The maximum shift of a host atom and density of states near the Fermi level of point defects in crystals that contain zirconium from calculation

Each of the 7 point defects in crystals that contain zirconium in the table has been treated with PBEsol in Quantum ESPRESSO, and the maximum shift of a host atom and density of states near the Fermi level given there are the results of these calculations.

```
crystal	crystal structure	defect	max. shift of a host atom (Å)	DOS within 0.4 eV of the Fermi level (states/eV per atom)
ZrHfC2	R-3m	Zr-on-Hf antisite, cell of 28 atoms	0.01	0.155
ZrTaNb2N4	P-6m2	Zr vacancy, cell of 31 atoms	0.05	0.270
ZrN	NiAs type	Zr vacancy, cell of 35 atoms	0.11	0.276
ZrTiN2	Cmmm	Ti vacancy (site 2 of 2), cell of 31 atoms	0.13	0.343
ZrTi2N3	P-3m1	Zr-on-Ti antisite, cell of 24 atoms	0.06	0.357
ZrWCS	P-6m2	O interstitial, cell of 33 atoms	0.57	0.378
Zr2InC	P6_3/mmc	Zr interstitial, cell of 33 atoms	1.77	0.425
```

A larger maximum shift of a host atom generally goes along with a higher density of states near the Fermi level in this table. The tendency is not without exceptions. Thus the Zr vacancy in ZrN has a larger maximum shift of a host atom than the Zr-on-Ti antisite in ZrTi2N3 (0.11 Å against 0.06 Å), yet its density of states near the Fermi level is lower: 0.276 states/eV per atom compared with 0.357 states/eV per atom.